# Record of density and formation energy for crystals of space group Im-3m

This entry records the density and formation energy of 9 crystals of space group Im-3m. The values came from PET-OMat-S calculations run in UPET 0.3.1.

| crystal | density (g/cm³) | formation energy (eV/atom) |
|---|---|---|
| Au7W | 18.2 | 0.3630 |
| FeAu7 | 17.0 | 0.1081 |
| W3Mo5 | 13.4 | -0.0099 |
| Al3Ni4Pt | 8.5 | -0.5645 |
| Cd7Pd3 | 8.4 | -0.2019 |
| Mn3Zn4Cu | 7.5 | 0.0121 |
| Al4CoNi3 | 6.0 | -0.6304 |
| Cs4Cd3PbBr12 | 4.5 | -1.3947 |
| Li4Mg3Bi | 3.1 | -0.1939 |

The table showed a tendency for the formation energy to be higher in crystals whose density was higher. One case ran the other way: Al3Ni4Pt, with the higher density (8.5 g/cm³ against 7.5 g/cm³ for Mn3Zn4Cu), had a formation energy of -0.5645 eV/atom, lower than the 0.0121 eV/atom of Mn3Zn4Cu. Of the crystals in the table, Au7W had the highest density (18.2 g/cm³) and Li4Mg3Bi the lowest density (3.1 g/cm³).